Crystals of space group P4/mmm: calculated volume per atom, transverse speed of sound, formation energy and density

Calculations with vdW-DF-cx in SIESTA provided the volume per atom, transverse speed of sound, formation energy and density of the 7 crystals of space group P4/mmm listed here.

<table>
<tr><th>crystal</th><th>volume per atom (Å³)</th><th>transverse speed of sound (km/s)</th><th>formation energy (eV/atom)</th><th>density (g/cm³)</th></tr>
<tr><td>RbSr3AsSe2</td><td>35.891</td><td>2.2</td><td>−1.4414</td><td>3.84</td></tr>
<tr><td>Sc2AlGaN4</td><td>10.355</td><td>5.7</td><td>−1.5673</td><td>4.86</td></tr>
<tr><td>Sc2AlInN4</td><td>11.152</td><td>5.1</td><td>−1.4784</td><td>5.36</td></tr>
<tr><td>KLaSn2O6</td><td>13.850</td><td>3.7</td><td>−2.3562</td><td>6.13</td></tr>
<tr><td>Li2SnPb</td><td>21.425</td><td>1.5</td><td>−0.3224</td><td>6.58</td></tr>
<tr><td>YPbPTe</td><td>28.174</td><td>2.3</td><td>−0.7838</td><td>6.70</td></tr>
<tr><td>VGa</td><td>13.773</td><td>2.9</td><td>−0.1865</td><td>7.27</td></tr>
</table>

The volume per atom and the transverse speed of sound tend to run in opposite directions: a larger volume per atom usually comes with a lower transverse speed of sound. The tendency fails for RbSr3AsSe2 and Li2SnPb. Although RbSr3AsSe2 has the larger volume per atom, 35.891 Å³ against 21.425 Å³, its transverse speed of sound of 2.2 km/s is higher than the 1.5 km/s of Li2SnPb. Among these crystals, the transverse speed of sound is highest for Sc2AlGaN4, at 5.7 km/s, and lowest for Li2SnPb, at 1.5 km/s. Some of these crystals exist only on paper, and calculations of this kind do not show which of them can be made.